Listed below are 16 crystals that contain nickel together with their density, shear modulus and maximum zone-centre phonon frequency without LO shift. These quantities were computed with MACE-MPA-0, and the calculations were run in MACE.

```
crystal,density (g/cm³),shear modulus (GPa),"max. phonon at Γ, no LO shift (cm⁻¹)"
InNi2AgSb (P3m1),8.7,39.8,194.3
Zn3In2Ni3 (Pmm2),8.5,31.4,200.8
Ni3Pd3Sn2 (Pmm2),10.3,42.1,209.6
Fe5CoNiPt (P4/mmm),9.9,59.4,230.9
Co4Ni (C2/m),8.9,111.2,243.9
Fe2Ni3 (I4/mmm),8.4,82.3,249.4
Fe5Ni (Cmmm),7.9,80.1,250.5
Co4Ni3 (I4/mmm),8.9,108.2,251.4
Fe2CoNi8Pd (P4/mmm),9.0,97.5,255.6
MnFeNi5Pd (P4/mmm),8.8,93.2,258.0
CoNiPd2 (P3m1),10.2,60.7,264.3
Fe3Ni8Rh (C2/m),8.9,99.2,280.9
TaCoNi3Ge (P3m1),10.9,60.2,286.5
Al2NiAgRu (I4mm),7.5,38.9,290.1
MnAlNiSi (F-43m),6.1,62.2,311.0
Ni3RuSi8 (R-3m),5.0,35.7,337.9
```

The shear modulus ranges from 31.4 GPa for Zn3In2Ni3 to 111.2 GPa for Co4Ni. The shear modulus does not follow the density in any recognizable way across the crystals listed.

The 6 crystals that contain iron have a mean shear modulus of 85.3 GPa, while the remaining crystals have a mean of 59.0 GPa. The crystals InNi2AgSb and MnFeNi5Pd are almost equal in density (8.7 g/cm³ and 8.8 g/cm³) but distinctly different in shear modulus (39.8 GPa and 93.2 GPa).